Point defects in crystals that contain selenium: defect formation energy and maximum gap near the Fermi level

Below are rev-vdW-DF2 results for 6 point defects in crystals that contain selenium. The calculations were run in Quantum ESPRESSO and give the defect formation energy and maximum gap near the Fermi level of each crystal.

| crystal | crystal structure | defect | defect formation energy (eV) | max. gap near the Fermi level (eV) |
|---|---|---|---|---|
| GaInSe2 | P3m1 | Ga vacancy (site 2 of 2), cell of 31 atoms | 2.272 | 0.233 |
| MoTeSe | Cm | Te vacancy (site 1 of 4), cell of 23 atoms | 2.153 | 0.241 |
| Mo2Se3S | P3m1 | S interstitial, cell of 25 atoms | 2.133 | 0.394 |
| Ge2SeS | Pmn2_1 | Ge-on-Se antisite, cell of 32 atoms | 1.999 | 0.206 |
| ZrSeS | C2/m | S-on-Se antisite, cell of 36 atoms | -0.501 | 0.514 |
| Mo2TeSe3 | P3m1 | Se-on-Te antisite, cell of 24 atoms | -0.864 | 0.703 |

The defect formation energy generally decreases with increasing maximum gap near the Fermi level. This holds for most, though not necessarily all, of the crystals. Compare the Te vacancy in MoTeSe with the Ge-on-Se antisite in Ge2SeS. The maximum gap near the Fermi level is 0.241 eV for the Te vacancy in MoTeSe and 0.206 eV for the Ge-on-Se antisite in Ge2SeS. The defect formation energy, however, is 2.153 eV for the Te vacancy in MoTeSe and 1.999 eV for the Ge-on-Se antisite in Ge2SeS, so that of the Te vacancy in MoTeSe is higher. Only neutral defects are included. Their energies assume that atoms are exchanged with the pure elements.